Calculated change in volume per atom and distance to the site's neighbours of point defects in crystals that contain silver

In the table, 12 point defects in crystals that contain silver appear with their change in volume per atom and distance to the site's neighbours. Each value was calculated with PBEsol in GPAW.

```
crystal       crystal structure                                           defect  change in volume (%)  mean distance to neighbours (Å)
AgGaS2                    I-42d                                           25% Pt                  −1.9                           2.3689
ZrCu4Ag                   F-43m                        W-doped, cell of 24 atoms                  −1.7                           2.8423
CuAg2Sn                    Pmmn                                           25% In                  −0.6                           2.8728
Ag                          hcp                       Ge-doped, cell of 36 atoms                  −0.3                           2.8637
In3Ag3Hg2Te8                P-4                       Cd-doped, cell of 32 atoms                  −0.1                           2.7970
LiGa2AgTe4                  I-4                       Mn-doped, cell of 32 atoms                  −0.1                           2.6457
AlGaAg2Se4                  I-4                       Cd-doped, cell of 32 atoms                   1.1                           2.6000
Ag3Au3Sn2                 P-6m2                       Bi-doped, cell of 24 atoms                   1.5                           3.0402
BaAg2S2                    C2/m  25% As, −3% biaxial strain in the (10-10) plane                   1.7                           2.5843
Ga2CuAgSe4                  I-4                       Pb-doped, cell of 32 atoms                   5.1                           2.8710
Cu5Ag3O4                     Cm                                           20% Pb                   7.2                           2.4321
Al6Ag                      C2/m                                         16.7% Pb                  16.5                           3.1859
```

Reading down the column, we found the largest change in volume per atom for Al6Ag with 16.7% Pb (16.5 %) and the smallest change in volume per atom for AgGaS2 with 25% Pt (−1.9 %). Comparing the columns for change in volume per atom and distance to the site's neighbours revealed no clear tendency in either direction.